**Calculated defect formation energy and maximum gap near the Fermi level of point defects in crystals that contain zinc**

This section collects defect formation energy and maximum gap near the Fermi level for 11 point defects in crystals that contain zinc. The values are results of PBEsol calculations carried out with the unnamed code.

| crystal | crystal structure | defect | defect formation energy (eV) | max. gap near the Fermi level (eV) |
|---|---|---|---|---|
| Mg2ZnO3 | P-3m1 | Mg-on-Zn antisite, cell of 48 atoms | -2.85 | 3.079 |
| Mg5ZnO6 | Cm | O vacancy (site 2 of 6), cell of 35 atoms | 6.26 | 1.382 |
| MgZn4Te5 | R3m | Te vacancy (site 3 of 5), cell of 29 atoms | 2.83 | 1.246 |
| MgZnO2 | P4/mmm | F interstitial, cell of 33 atoms | 1.98 | 1.145 |
| ZnCdSeS | Pmm2 | Zn-on-Cd antisite, +0.75% biaxial strain in the (100) plane, cell of 32 atoms | -0.20 | 0.831 |
| ZnCd5Se3S3 | P3m1 | Se vacancy (site 2 of 3), cell of 47 atoms | 2.55 | 0.820 |
| ZnO | P4_2/mnm | O interstitial, +3% biaxial strain in the (001) plane, cell of 33 atoms | 1.17 | 0.802 |
| ZnCu2GeS4 | I-42m | Cu vacancy, cell of 31 atoms | 0.73 | 0.645 |
| Zn3Hg2Se5 | R3m | Se-on-Hg antisite (site 2 of 2), cell of 30 atoms | 1.45 | 0.492 |
| Zn3Cd2Te2S3 | R3m | S vacancy (site 2 of 3), cell of 29 atoms | 3.06 | 0.449 |
| ZnHg2Te3 | C2 | Zn-on-Te antisite (4-fold site), −2% biaxial strain in the (100) plane, cell of 24 atoms | 1.35 | 0.304 |

At the upper end of the defect formation energy column stands the O vacancy in Mg5ZnO6 with 6.26 eV. At the lower end stands the Mg-on-Zn antisite in Mg2ZnO3 with -2.85 eV. In this table, the defect formation energy and the maximum gap near the Fermi level show no clear relation to each other.

The defect energies are for neutral defects, with atoms exchanged with the pure elements.